Listed here are 17 crystals that contain lithium together with their band gaps, which were computed with TPSS using VASP. The calculations start from structures that had already been relaxed with PBE. The mean atomic mass listed in the table is not a result of the calculations but follows directly from the chemical formula.

```
crystal              mean atomic mass (u)  band gap (eV)
LiTaS2 (P6_3/mmc)                    63.0            0.2
Li2Bi (cubic Laves)                  74.3            0.0
CaLi2Si (P4/mmm)                     20.5            0.0
LiTiO2 (R3m)                         21.7            0.0
NaLiAl2O4 (Pc)                       18.5            4.2
Li2S (antifluorite)                  15.3            3.4
LiPb2IO6 (Fm-3m)                     64.4            2.4
Li16Sb2N8O (R-3)                     17.9            2.4
CaLi2Si (Pm-3m)                      20.5            0.0
LiBiO3 (R-3c)                        52.8            0.6
CaLi2Si (Heusler)                    20.5            0.0
LiI (wurtzite)                       66.9            4.7
LiSiGe (R3m)                         35.9            0.0
LiCrAsCl (P3m1)                      42.3            0.9
LiSbO2 (Pmma)                        40.2            1.8
Li5TaO5 (C2/m)                       26.9            3.9
Cs4Na3LiSi2O8 (P1)                   44.0            3.6
```

No evident connection between the mean atomic mass and the band gap emerges from these data. Calculations of this kind do not show whether all of these crystals can actually be made, and some of them exist only on paper.